## Maximum atomic spin moment and maximum gap near the Fermi level of point defects in crystals that contain tellurium

Here we have 8 point defects in crystals that contain tellurium, and for each one the table lists the maximum atomic spin moment and maximum gap near the Fermi level, which we calculated with PBEsol in VASP.

```json
[
  {"crystal": "KInTe2", "crystal structure": "I4/mcm", "defect": "Ti-doped, cell of 32 atoms", "max. spin moment of an atom (μB)": 0.71, "max. gap near the Fermi level (eV)": 0.91},
  {"crystal": "KLiTe", "crystal structure": "P4/nmm", "defect": "12.5% Co, +1.5% biaxial strain in the (001) plane", "max. spin moment of an atom (μB)": 1.73, "max. gap near the Fermi level (eV)": 0.49},
  {"crystal": "Bi2Te3", "crystal structure": "–", "defect": "Bi vacancy, sheet, cell of 34 atoms", "max. spin moment of an atom (μB)": 0.14, "max. gap near the Fermi level (eV)": 0.62},
  {"crystal": "LiInTe2", "crystal structure": "I-42d", "defect": "Li-on-In antisite, cell of 32 atoms", "max. spin moment of an atom (μB)": 0.00, "max. gap near the Fermi level (eV)": 1.46},
  {"crystal": "TeSO6", "crystal structure": "R-3", "defect": "Nb-doped, cell of 32 atoms", "max. spin moment of an atom (μB)": 0.06, "max. gap near the Fermi level (eV)": 1.53},
  {"crystal": "V2NiTe2O10", "crystal structure": "P-1", "defect": "O vacancy (next to 1 Te and 2 V), cell of 29 atoms", "max. spin moment of an atom (μB)": 1.46, "max. gap near the Fermi level (eV)": 0.60},
  {"crystal": "CdTe", "crystal structure": "wurtzite", "defect": "12.5% Mn, +1.6% biaxial strain in the (0001) plane", "max. spin moment of an atom (μB)": 4.20, "max. gap near the Fermi level (eV)": 0.55},
  {"crystal": "ZnCd2Te3", "crystal structure": "I-4m2", "defect": "Mn-doped, cell of 30 atoms", "max. spin moment of an atom (μB)": 4.15, "max. gap near the Fermi level (eV)": 0.71}
]
```

For maximum atomic spin moment, the two ends are CdTe with 12.5% Mn at 4.20 μB and the Li-on-In antisite in LiInTe2 at 0.00 μB. There's a tendency here in the other direction. Where the maximum gap near the Fermi level is larger, the maximum atomic spin moment is usually smaller. Not every crystal fits, though. Mn-doped ZnCd2Te3 has a maximum gap near the Fermi level of 0.71 eV against 0.60 eV for the O vacancy in V2NiTe2O10, but its maximum atomic spin moment, at 4.15 μB, is larger than the 1.46 μB of the O vacancy in V2NiTe2O10.